This table collects calculated electron affinity, minimum direct gap and ionisation energy for 6 films that contain tellurium. All values come from LDA calculations carried out in CP2K 2026.2. Structural relaxation had been carried out earlier with r2SCAN.

| crystal | crystal structure | film | electron affinity (eV) | minimum direct gap (eV) | ionisation energy (eV) |
|---|---|---|---|---|---|
| Cd5Te4S(11-20) | R3m | 4.5 Å | 3.65 | 2.05 | 5.695 |
| ZnTe(10-10) | P6_3mc | 3.7 Å | 3.72 | 1.93 | 5.649 |
| Cd3Te2Se(010) | Imm2 | 13.5 Å | 4.48 | 0.97 | 5.453 |
| Cd2HgTe2S(010) | Imm2 | 8.9 Å | 4.71 | 0.70 | 5.412 |
| La2SbTe3(100) | P4/nmm | 8.8 Å | 4.65 | 0.20 | 4.844 |
| KNaTe(001) | Pnma | 13.9 Å | 2.01 | 1.73 | 3.740 |

No crystal in the table exceeds the ionisation energy of Cd5Te4S(11-20), which is 5.695 eV, and none falls below that of KNaTe(001), which is 3.740 eV. Crystals with a larger minimum direct gap tend to have a higher ionisation energy as well, although the relation is not strict.

The tendency does not hold for KNaTe(001) and Cd2HgTe2S(010). With a minimum direct gap of 1.73 eV, KNaTe(001) exceeds Cd2HgTe2S(010) (0.70 eV), while its ionisation energy of 3.740 eV is lower than the 5.412 eV of Cd2HgTe2S(010). Crystals that contain cadmium, 3 in number, show a mean ionisation energy of 5.520 eV, compared with 4.744 eV for the rest.